Listed below are 13 crystals that contain cadmium. For each, the formation energy, Debye temperature and shear modulus were calculated with MACE-MPA-0, using MACE 0.3.16.

| crystal | structure | formation energy (eV/atom) | elastic Debye temperature (K) | shear modulus (GPa) |
|---|---|---|---|---|
| Cs2Cd2I5Br | I4/mmm | -1.1463 | 128.31 | 8 |
| CdSnSb2 | I-42d | -0.0367 | 147.74 | 12 |
| Cd3Ni2Ag2Sn3 | Pm | -0.0255 | 190.72 | 20 |
| Mg6CdTe5Se2 | R3m | -0.9221 | 195.93 | 13 |
| CdO | zinc blende | -1.1342 | 221.23 | 18 |
| Cd4SiGeO8 | I-4 | -1.7269 | 232.22 | 16 |
| Cd3PbS4 | Pm-3m | -0.4757 | 254.33 | 29 |
| Ga4CdSnO8 | F-43m | -1.7072 | 266.95 | 20 |
| CdZnS2 | I-42d | -0.7249 | 271.11 | 23 |
| MgZn4Cd3O8 | Pm | -1.5294 | 316.05 | 29 |
| ZnCd3O4 | Pm-3m | -1.1589 | 357.87 | 47 |
| Ca5CdO6 | Cm | -2.7223 | 384.31 | 29 |
| Mg3CdO4 | Amm2 | -2.3144 | 400.98 | 31 |

The Debye temperature and the formation energy tend to move in opposite directions. Where the Debye temperature is higher, the formation energy is mostly lower. Against the trend, the formation energy of Cd3PbS4 is higher than that of Cs2Cd2I5Br, at -0.4757 eV/atom against -1.1463 eV/atom. This holds although the Debye temperature of Cd3PbS4 is higher, at 254.33 K against 128.31 K. Among the crystals, 7 contain oxygen. Their mean formation energy is -1.7562 eV/atom, against -0.5552 eV/atom for the rest. The formation energy ranges from -2.7223 eV/atom for Ca5CdO6 to -0.0255 eV/atom for Cd3Ni2Ag2Sn3.